## Table of band gap and mean nearest-neighbour distance for crystals of space group Pm that contain nitrogen

This table contains calculated band gap and mean nearest-neighbour distance for 6 crystals of space group Pm that contain nitrogen. Method: PBE. Program: CP2K. The band gaps given here, calculated with PBE, are expected to be smaller than measured band gaps in most cases.

| crystal | band gap (eV) | mean nearest-neighbour distance (Å) |
|---|---|---|
| ZrHf3Si2N2 | 0.000 | 2.3104 |
| AlGa5Sb3N3 | 0.000 | 2.1850 |
| Ti4Ru2C3N3 | 0.000 | 2.0619 |
| Zr3Si3N8 | 1.862 | 1.8363 |
| Hf3Si3N8 | 2.186 | 1.8283 |
| Ti3Si3N8 | 1.661 | 1.7932 |

Crystals with a larger mean nearest-neighbour distance tend to have a smaller band gap. Against the trend, Zr3Si3N8, although its mean nearest-neighbour distance (1.8363 Å) is larger than that of Ti3Si3N8 (1.7932 Å), has a band gap of 1.862 eV, which is larger than the 1.661 eV of Ti3Si3N8.